For 9 crystals that contain lithium, the band gap, density of states near the Fermi level and volume per atom were calculated with PBE in Quantum ESPRESSO 7.5. The results are listed in the table below. The mean atomic mass follows from the formula of each crystal and therefore does not depend on the calculations.

\begin{tabular}{lrrrr}
\hline
crystal & band gap (eV) & DOS within 0.2 eV of the Fermi level (states/eV per atom) & volume per atom (Å³) & mean atomic mass (u) \\
\hline
LiNiSn2 (P-3m1) & 0.0 & 0.456 & 20.2 & 75.8 \\
LiMgHgPd (F-43m) & 0.0 & 0.358 & 17.3 & 84.6 \\
LiAg (NiAs type) & 0.0 & 0.318 & 16.6 & 57.4 \\
Li3SeS2 (P4/mmm) & 0.0 & 0.311 & 15.9 & 27.3 \\
LiCuAu (Imma) & 0.0 & 0.297 & 16.4 & 89.2 \\
Li2CuGe (F-43m) & 0.0 & 0.266 & 13.2 & 37.5 \\
LiMg2Hg (Heusler) & 0.0 & 0.258 & 19.5 & 64.0 \\
LiScC2 (P4/nmm) & 0.0 & 0.219 & 10.8 & 19.0 \\
Ca2LiInO4 (P4/mmm) & 0.0 & 0.116 & 13.5 & 33.2 \\
\hline
\end{tabular}

The volume per atom is largest for LiNiSn2 (20.2 Å³) and smallest for LiScC2 (10.8 Å³). Sorted by mean atomic mass, the crystals fall roughly into the same order by volume per atom. A higher mean atomic mass usually comes with a larger volume per atom. The tendency does not hold for LiCuAu and LiMg2Hg. The mean atomic mass of LiCuAu, 89.2 u, is higher than that of LiMg2Hg, 64.0 u, but its volume per atom, 16.4 Å³, is smaller than the 19.5 Å³ of LiMg2Hg.

Measured band gaps are usually larger than those calculated with PBE.